**Surface energy, minimum direct gap and ionisation energy of films that contain scandium**

This entry collects the surface energy, minimum direct gap and ionisation energy of 11 films that contain scandium. All values come from PBE calculations run in GPAW 26.7.0.

| crystal | crystal structure | film | surface energy (J/m²) | minimum direct gap (eV) | ionisation energy (eV) |
|---|---|---|---|---|---|
| Cs2KScCl6(110) | Fm-3m | 11.7 Å | 0.2 | 3.697 | 6.60 |
| ScInO3(001) | C2/m | 6.6 Å | 0.7 | 2.715 | 6.44 |
| Na3ScCl6(010) | P2_1/c | 3.6 Å | 0.3 | 2.271 | 6.72 |
| ScAgS2(11-20) | R3m | 5.6 Å | 0.5 | 1.654 | 5.65 |
| YScInN3(010) | Imm2 | 4.7 Å | 0.8 | 1.533 | 3.85 |
| NaScTeS(11-20) | R3m | 6.0 Å | 0.6 | 0.984 | 4.65 |
| YScAlN3(100) | C2/m | 14.4 Å | 2.1 | 0.893 | 3.29 |
| Sc2GeTe2Se2(100) | Imm2 | 8.6 Å | 0.2 | 0.633 | 4.63 |
| YSc2N3(010) | Immm | 4.7 Å | 1.0 | 0.564 | 3.11 |
| Sc5AlN6(100) | C2/m | 6.7 Å | 1.1 | 0.498 | 3.27 |
| Sc2AlInN4(010) | C2/m | 6.4 Å | 2.0 | 0.481 | 3.93 |

There is a broad tendency for the ionisation energy to follow the minimum direct gap, so that a larger minimum direct gap mostly comes with a higher ionisation energy. Among the crystals that break the pattern are YScInN3(010) and Sc2GeTe2Se2(100), where a larger minimum direct gap for YScInN3(010) (1.533 eV against 0.633 eV) goes with a lower ionisation energy (3.85 eV against 4.63 eV). YScAlN3(100) is also an exception when set beside Sc2AlInN4(010), because its minimum direct gap of 0.893 eV is larger than the 0.481 eV of Sc2AlInN4(010) while its ionisation energy of 3.29 eV is lower than the 3.93 eV of Sc2AlInN4(010). Separating out the 5 crystals that contain nitrogen gives a mean ionisation energy of 3.49 eV for that group and 5.78 eV for the remainder.